# Computed values: density and Fermi velocity of crystals of two elements

Below are the density and Fermi velocity of 13 crystals of two elements. We calculated them with PBEsol, using VASP.

| crystal | structure | density (g/cm³) | mean Fermi velocity (×10⁵ m/s) |
|---|---|---|---|
| Al2Mo | I4/mmm | 5.50 | 3.051 |
| La3Al | Cu3Au type | 6.31 | 3.359 |
| TiNi | P4/mmm | 6.78 | 3.513 |
| La3Mg | Cu3Au type | 5.77 | 3.730 |
| TaGa | P6_3/mmc | 9.68 | 3.805 |
| LaAu2 | P6/mmm | 12.66 | 4.549 |
| PdSe | wurtzite | 7.24 | 4.667 |
| NbW3 | Fm-3m | 16.66 | 7.844 |
| MnAu2 | I4/mmm | 15.54 | 8.044 |
| Ge2Sn | antifluorite | 5.91 | 9.469 |
| InAg | Imma | 9.12 | 10.662 |
| CuAu3 | Cmmm | 17.20 | 10.753 |
| ZnAu | R-3m | 13.96 | 10.861 |

Here density and Fermi velocity mostly rise together. A higher density usually comes with a higher Fermi velocity. TaGa is an exception. Its density is higher than that of Ge2Sn (9.68 g/cm³ against 5.91 g/cm³). Yet its Fermi velocity is lower: 3.805 ×10⁵ m/s against 9.469 ×10⁵ m/s. Likewise, compare NbW3 with InAg. With 16.66 g/cm³, NbW3 has the higher density, while InAg has 9.12 g/cm³. Still, the Fermi velocity of NbW3 is lower: 7.844 ×10⁵ m/s, whereas InAg has 10.662 ×10⁵ m/s. 3 crystals in the table contain lanthanum. Their mean Fermi velocity is 3.879 ×10⁵ m/s. The rest average 7.267 ×10⁵ m/s.